The volume per atom and formation energy shown here for 9 crystals that contain tin come from PBEsol calculations run in GPAW.

| crystal | volume per atom (Å³) | formation energy (eV/atom) |
|---|---|---|
| Ge9Sn (Imm2) | 24.0 | 0.0169 |
| AuSn3 (I4/mmm) | 23.6 | 0.0052 |
| Ge3Sn2C (P3m1) | 22.3 | 0.4135 |
| Ta2Ge2SnC (I-4m2) | 21.3 | 0.3078 |
| NiCuAu2Sn2 (Immm) | 17.3 | -0.1466 |
| SnC (P3m1) | 15.9 | 0.7404 |
| CaSnF4 (R-3m) | 14.7 | -3.0423 |
| Co2WSnO7 (Cm) | 13.3 | -1.3526 |
| GeSn2N4 (I-42d) | 12.7 | 0.1013 |

The volume per atom ranges from 12.7 Å³ for GeSn2N4 up to 24.0 Å³ for Ge9Sn. For this set, the volume per atom and the formation energy look largely unrelated.

Whether every one of these crystals can be made is not something these calculations show. A few exist only on paper.